# Table of calculated surface energy and mean nearest-neighbour distance for films with (100) faces that contain arsenic

The following table summarizes the surface energy and mean nearest-neighbour distance calculated for 16 films with (100) faces that contain arsenic, where every calculation used PET-MAD-S 1.6+D3(BJ) in UPET 0.3.1.

```json
[
  {"crystal": "Al4GaAs5(100)", "crystal structure": "I-4", "film": "13.5 Å", "surface energy (J/m²)": 1.59, "mean nearest-neighbour distance (Å)": 2.46},
  {"crystal": "Ga4InAs5(100)", "crystal structure": "I-4", "film": "4.6 Å", "surface energy (J/m²)": 1.23, "mean nearest-neighbour distance (Å)": 2.53},
  {"crystal": "GaB2As3(100)", "crystal structure": "Imm2", "film": "5.4 Å", "surface energy (J/m²)": 1.18, "mean nearest-neighbour distance (Å)": 2.10},
  {"crystal": "Al2BAsP2(100)", "crystal structure": "I-4m2", "film": "5.5 Å", "surface energy (J/m²)": 1.13, "mean nearest-neighbour distance (Å)": 2.19},
  {"crystal": "Al5As3P2(100)", "crystal structure": "I-4m2", "film": "5.9 Å", "surface energy (J/m²)": 1.09, "mean nearest-neighbour distance (Å)": 2.38},
  {"crystal": "Al2GaAs2P(100)", "crystal structure": "Imm2", "film": "8.0 Å", "surface energy (J/m²)": 0.99, "mean nearest-neighbour distance (Å)": 2.37},
  {"crystal": "LiBeAs(100)", "crystal structure": "P4/nmm", "film": "9.4 Å", "surface energy (J/m²)": 0.94, "mean nearest-neighbour distance (Å)": 2.35},
  {"crystal": "Ga3As2P(100)", "crystal structure": "Pmn2_1", "film": "5.9 Å", "surface energy (J/m²)": 0.93, "mean nearest-neighbour distance (Å)": 2.38},
  {"crystal": "Al3Ga2As5(100)", "crystal structure": "I-4m2", "film": "8.1 Å", "surface energy (J/m²)": 0.92, "mean nearest-neighbour distance (Å)": 2.43},
  {"crystal": "Ga2InAs3(100)", "crystal structure": "Imm2", "film": "6.1 Å", "surface energy (J/m²)": 0.80, "mean nearest-neighbour distance (Å)": 2.47},
  {"crystal": "AlGa2Sb2As(100)", "crystal structure": "Imm2", "film": "8.6 Å", "surface energy (J/m²)": 0.76, "mean nearest-neighbour distance (Å)": 2.54},
  {"crystal": "GaIn2As3(100)", "crystal structure": "Imm2", "film": "6.3 Å", "surface energy (J/m²)": 0.76, "mean nearest-neighbour distance (Å)": 2.51},
  {"crystal": "Ga3In2SbAs4(100)", "crystal structure": "I-4m2", "film": "6.3 Å", "surface energy (J/m²)": 0.74, "mean nearest-neighbour distance (Å)": 2.53},
  {"crystal": "In3As2P(100)", "crystal structure": "I-4m2", "film": "8.5 Å", "surface energy (J/m²)": 0.73, "mean nearest-neighbour distance (Å)": 2.57},
  {"crystal": "GaIn4As5(100)", "crystal structure": "Imm2", "film": "8.6 Å", "surface energy (J/m²)": 0.69, "mean nearest-neighbour distance (Å)": 2.55},
  {"crystal": "In5SbAs4(100)", "crystal structure": "I-4m2", "film": "4.4 Å", "surface energy (J/m²)": 0.57, "mean nearest-neighbour distance (Å)": 2.61}
]
```

Among the crystals in the table, Al4GaAs5(100) has the highest surface energy (1.59 J/m²), whereas In5SbAs4(100) has the lowest (0.57 J/m²). Across the table, the surface energy generally runs opposite to the mean nearest-neighbour distance: where the mean nearest-neighbour distance is larger, the surface energy is usually lower. This trend does not hold for every pair, however. Of Ga4InAs5(100) and Ga3As2P(100), Ga4InAs5(100) has the larger mean nearest-neighbour distance (2.53 Å against 2.38 Å), yet its surface energy (1.23 J/m²) is higher than that of Ga3As2P(100) (0.93 J/m²). An additional exception appears for Al4GaAs5(100) and LiBeAs(100), where the larger mean nearest-neighbour distance belongs to Al4GaAs5(100) (2.46 Å, as opposed to 2.35 Å) even though the surface energy of Al4GaAs5(100) is higher (1.59 J/m² compared with 0.94 J/m²). The mean nearest-neighbour distance of Ga4InAs5(100) (2.53 Å) is close to that of AlGa2Sb2As(100) (2.54 Å), yet the two differ markedly in surface energy, with 1.23 J/m² against 0.76 J/m².